The data set covers 13 crystals of space group P-3m1. For each of them the elastic constant C13 and elastic constant C33 were calculated in LAMMPS 22 Jul 2025 with EAM, and the results are listed in the table.

| crystal | C13 (GPa) | C33 (GPa) |
|---|---|---|
| TiAl5 | 47.13 | 128.00 |
| Fe8CoNi3 | 67.14 | 263.48 |
| Fe5Pd | 67.82 | 224.72 |
| Fe3Pd | 72.80 | 212.09 |
| CoCu | 77.59 | 269.70 |
| NiCu2Ag | 83.43 | 220.31 |
| Fe3Co2Ni | 86.88 | 330.03 |
| Ta3Cu2 | 88.36 | 191.23 |
| Co2NiW3 | 102.31 | 376.60 |
| Fe3Co2Pd | 110.06 | 336.87 |
| Co2Ni9Pt | 114.76 | 341.16 |
| Co5Pd | 125.83 | 321.04 |
| Fe3Co2Pt | 139.38 | 404.73 |

- The elastic constant C33 ranges from 128.00 GPa for TiAl5 up to 404.73 GPa for Fe3Co2Pt.
- As a rule, though not without exceptions, the crystals whose elastic constant C33 is higher are also those whose elastic constant C13 is higher.
- An example that runs the other way is Fe8CoNi3, whose elastic constant C33 of 263.48 GPa is higher than the 191.23 GPa of Ta3Cu2, while its elastic constant C13, 67.14 GPa, is lower than the 88.36 GPa found for Ta3Cu2.
- Another case of this kind involves Co2NiW3 and Co5Pd. With 376.60 GPa, the elastic constant C33 of Co2NiW3 is higher than the 321.04 GPa found for Co5Pd, and yet the elastic constant C13 of Co2NiW3 (102.31 GPa) is lower than that of Co5Pd (125.83 GPa).
- The elastic constant C33 increases throughout the series Fe3Co2Ni 330.03 GPa, Fe3Co2Pd 336.87 GPa, Fe3Co2Pt 404.73 GPa, in which only one element changes, going down its group.